# Table of change in volume per atom and gap between filled and empty levels for nitrogen-doped crystals that contain oxygen

Listed are 16 nitrogen-doped crystals that contain oxygen with their change in volume per atom and gap between filled and empty levels, as calculated in VASP 6.6.1 with PBEsol.

```
crystal     crystal structure                     defect  change in volume (%)  gap between filled and empty levels (eV)
MgTiO3                   C2/m  N-doped, cell of 30 atoms                 0.446                                     0.713
HfO2                 P4_2/mnm  N-doped, cell of 24 atoms                 0.842                                     0.620
LaB2ClO4                  P-1  N-doped, cell of 32 atoms                 0.428                                     0.452
LiTaO3                   Cmcm  N-doped, cell of 30 atoms                 0.557                                     0.686
Mn2CrO4                  C2/c  N-doped, cell of 28 atoms                -1.206                                     0.161
ZrO2                 P4_2/mnm  N-doped, cell of 24 atoms                 0.853                                     0.572
SiO2                       P1  N-doped, cell of 24 atoms                 0.317                                     1.035
Ba3ZrSn2O9             P4/mmm  N-doped, cell of 30 atoms                 0.671                                     0.000
Pt2GeCO2                   Pc  N-doped, cell of 24 atoms                 0.638                                     0.000
Ti3SiO8                 P-4m2  N-doped, cell of 24 atoms                 0.835                                     0.345
TiSi3O8                  Immm  N-doped, cell of 36 atoms                 0.687                                     0.660
ZnO                  wurtzite  N-doped, cell of 36 atoms                -0.125                                     0.000
Ca3PbO                  Pm-3m  N-doped, cell of 35 atoms                 0.502                                     0.000
LiGaO2                   R-3m  N-doped, cell of 28 atoms                 0.852                                     0.381
YTaO4                    P2/c  N-doped, cell of 24 atoms                 0.669                                     0.430
Cs3TaO8                 I-42m  N-doped, cell of 24 atoms                 0.884                                     1.250
```

In this set, change in volume per atom and gap between filled and empty levels appeared unrelated.